Table: minimum direct gaps for crystals that contain cadmium

Runs with mBJ in VASP give the minimum direct gaps of 8 crystals that contain cadmium shown below. These calculations use structures relaxed earlier with PBE. The mean atomic mass is not a calculated result. It follows from the formula.

```
crystal     structure  mean atomic mass (u)  minimum direct gap (eV)
ZnCdO2         Pmc2_1                    52                     1.79
CdSnO3           C2/m                    56                     2.13
Cd2SeS          P-4m2                    84                     2.14
MgCd5Te3S3         Pm                    89                     1.77
Cd5TeSe2S2      I-4m2                    91                     1.67
ZnCdTeSe         P3m1                    96                     1.87
ZnCdTe2           R3m                   108                     1.76
CdHg4Te4S        Imm2                   146                     0.18
```

At the top in minimum direct gap stands Cd2SeS with 2.14 eV, at the bottom CdHg4Te4S with 0.18 eV. A larger minimum direct gap mostly comes with a lower mean atomic mass. Not every pair follows the rule. The minimum direct gap of Cd2SeS is larger than that of ZnCdO2, 2.14 eV against 1.79 eV, yet its mean atomic mass, 84 u, is higher than that of ZnCdO2, 52 u. The mean minimum direct gap is 1.45 eV for the 5 crystals that contain tellurium and 2.02 eV for all others. The crystals ZnCdO2 and ZnCdTe2 have nearly the same minimum direct gap, 1.79 eV and 1.76 eV, but clearly different mean atomic masses, 52 u and 108 u.

Calculations like these leave open whether each crystal can actually be made. Some are purely hypothetical.